**Computed shear modulus, elastic constant C12 and elastic constant C13 for crystals that contain tantalum**

The table below lists the shear modulus, elastic constant C12 and elastic constant C13 of 11 crystals that contain tantalum, all calculated with PBE in VASP 6.6.1.

\begin{tabular}{lrrr}
\hline
crystal & shear modulus (GPa) & C12 (GPa) & C13 (GPa) \\
\hline
ZrTaN2 (P-6m2) & 162.95 & 174.6 & 149.95 \\
TaCrC2 (P4/mmm) & 183.30 & 178.3 & 100.46 \\
TaN (WC type) & 239.68 & 203.3 & 144.81 \\
TaSiC2 (P-4m2) & 62.24 & 89.2 & 137.47 \\
Li2TaNbO6 (P4mm) & 62.04 & 46.5 & 74.63 \\
Ta2Cu (P4/mmm) & 48.00 & 133.1 & 125.18 \\
TaInO2 (P-6m2) & 54.04 & 110.7 & -8.14 \\
TaSi3C4 (P3m1) & 118.98 & 105.7 & 79.33 \\
Ba2TaGaO6 (P4/mmm) & 92.63 & 95.0 & 89.66 \\
Ta2NbN3 (P-62c) & 178.76 & 208.0 & 150.12 \\
Li2TaPO6 (P4/m) & 132.10 & 130.9 & 73.00 \\
\hline
\end{tabular}

At the top end of the shear modulus range sits TaN with 239.68 GPa, and at the bottom end sits Ta2Cu with 48.00 GPa. There is a general tendency for the shear modulus to be higher in crystals whose elastic constant C12 is higher. Counterexample: Ta2Cu, elastic constant C12 133.1 GPa, shear modulus 48.00 GPa, against Ba2TaGaO6, elastic constant C12 95.0 GPa, shear modulus 92.63 GPa. The elastic constant C12 is higher for Ta2Cu, the shear modulus lower. Despite nearly matching elastic constant C12 (133.1 GPa for Ta2Cu, 130.9 GPa for Li2TaPO6), the two differ clearly in shear modulus, with 48.00 GPa and 132.10 GPa. A mean shear modulus of 193.80 GPa applies to the 3 crystals that contain nitrogen, against 94.17 GPa for all other entries.